Density and minimum direct gap across crystals that contain beryllium

Calculations with LDA in GPAW 26.7.0 gave the density and minimum direct gap listed here. The table holds 17 crystals that contain beryllium.

```json
[
  {"crystal": "Zn2Be2SeS3 (P3m1)", "density (g/cm³)": 3.987, "minimum direct gap (eV)": 2.4},
  {"crystal": "BeSe (NiAs type)", "density (g/cm³)": 5.164, "minimum direct gap (eV)": 2.4},
  {"crystal": "Be2CdS3 (I-4m2)", "density (g/cm³)": 3.746, "minimum direct gap (eV)": 2.6},
  {"crystal": "ZnBe3O4 (Amm2)", "density (g/cm³)": 3.974, "minimum direct gap (eV)": 3.7},
  {"crystal": "Zn2BeS3 (Imm2)", "density (g/cm³)": 3.880, "minimum direct gap (eV)": 3.0},
  {"crystal": "BeSnAs2 (I-42d)", "density (g/cm³)": 5.401, "minimum direct gap (eV)": 0.8},
  {"crystal": "Zn3BeS4 (P3m1)", "density (g/cm³)": 3.985, "minimum direct gap (eV)": 2.6},
  {"crystal": "BeSe (zinc blende)", "density (g/cm³)": 4.436, "minimum direct gap (eV)": 4.4},
  {"crystal": "ZnBeCdTe3 (P3m1)", "density (g/cm³)": 5.879, "minimum direct gap (eV)": 1.2},
  {"crystal": "BeSnP2 (I-42d)", "density (g/cm³)": 4.128, "minimum direct gap (eV)": 0.9},
  {"crystal": "BeCdTeSe (P3m1)", "density (g/cm³)": 5.653, "minimum direct gap (eV)": 0.5},
  {"crystal": "Zn2BeS3 (P3m1)", "density (g/cm³)": 3.855, "minimum direct gap (eV)": 2.8},
  {"crystal": "BeS (P-3m1)", "density (g/cm³)": 2.268, "minimum direct gap (eV)": 4.6},
  {"crystal": "BeSO4 (I-4)", "density (g/cm³)": 2.588, "minimum direct gap (eV)": 7.3},
  {"crystal": "ZnBeS2 (P3m1)", "density (g/cm³)": 3.555, "minimum direct gap (eV)": 3.2},
  {"crystal": "Be2AsI (P3m1)", "density (g/cm³)": 4.410, "minimum direct gap (eV)": 2.0},
  {"crystal": "Be2TeSe (P-4m2)", "density (g/cm³)": 4.934, "minimum direct gap (eV)": 1.7}
]
```

The minimum direct gap ranges from 0.5 eV for BeCdTeSe to 7.3 eV for BeSO4. As a rule, a larger minimum direct gap comes with a lower density. The rule is not strict.

The tendency does not hold for BeSe (zinc blende) and Be2CdS3. The minimum direct gap is 4.4 eV for BeSe (zinc blende) and 2.6 eV for Be2CdS3. The density is 4.436 g/cm³ for BeSe (zinc blende) and 3.746 g/cm³ for Be2CdS3, so higher for BeSe (zinc blende). The same happens with BeSe (NiAs type) and BeSnP2. Here BeSe (NiAs type) has a larger minimum direct gap of 2.4 eV, while BeSnP2 has 0.9 eV. Still, the density of BeSe (NiAs type) is higher: 5.164 g/cm³, compared with 4.128 g/cm³ for BeSnP2. For the 3 crystals that contain tellurium, the mean minimum direct gap comes to 1.1 eV. For all other crystals, it comes to 3.0 eV.